This file holds density, volume per atom and band gap for 14 crystals that contain silicon. The values come from r2SCAN+D3(BJ) calculations run in GPAW 26.7.0. Unlike the other values, the mean atomic mass does not come from the calculations. It is fixed by the formula.

\begin{tabular}{lrrrrr}
\hline
crystal & structure & density (g/cm³) & mean atomic mass (u) & volume per atom (Å³) & band gap (eV) \\
\hline
ZrSiTe & P4/nmm & 6.153 & 82.30 & 22.211 & 0.000 \\
MgSiSb2 & P3m1 & 4.067 & 73.98 & 30.206 & 0.000 \\
SiSe2 & I-42d & 4.055 & 62.01 & 25.392 & 2.746 \\
Zn2Si & antifluorite & 5.414 & 52.95 & 16.239 & 0.000 \\
Si5Ge4C3 & P3m1 & 3.828 & 38.91 & 16.883 & 0.000 \\
SiS2 & I-42d & 2.365 & 30.74 & 21.581 & 3.351 \\
ZnSiN2 & P-6m2 & 4.429 & 30.37 & 11.387 & 0.000 \\
SiP & R3m & 2.406 & 29.53 & 20.376 & 0.466 \\
Si3GeC4 & P-43m & 3.985 & 25.62 & 10.674 & 1.962 \\
K2SiF6 & Fm-3m & 2.913 & 24.47 & 13.950 & 8.769 \\
MgSiN2 & P3m1 & 3.110 & 20.10 & 10.734 & 2.252 \\
SiC & Cmmm & 2.316 & 20.05 & 14.377 & 0.000 \\
SiO2 & P6\_322 & 2.149 & 20.03 & 15.476 & 6.206 \\
Be2Si & antifluorite & 2.106 & 15.37 & 12.121 & 0.000 \\
\hline
\end{tabular}

The largest volume per atom belongs to MgSiSb2 (30.206 Å³). The smallest volume per atom belongs to Si3GeC4 (10.674 Å³). Sorting by volume per atom roughly sorts by mean atomic mass too. Crystals with a larger volume per atom mostly have a higher mean atomic mass. SiO2 is an exception. Its volume per atom is larger than that of ZnSiN2 (15.476 Å³ against 11.387 Å³). Yet its mean atomic mass is lower: 20.03 u against 30.37 u. SiC and Si3GeC4 are another exception. SiC has the larger volume per atom (14.377 Å³ against 10.674 Å³), but its mean atomic mass is lower: 20.05 u against 25.62 u.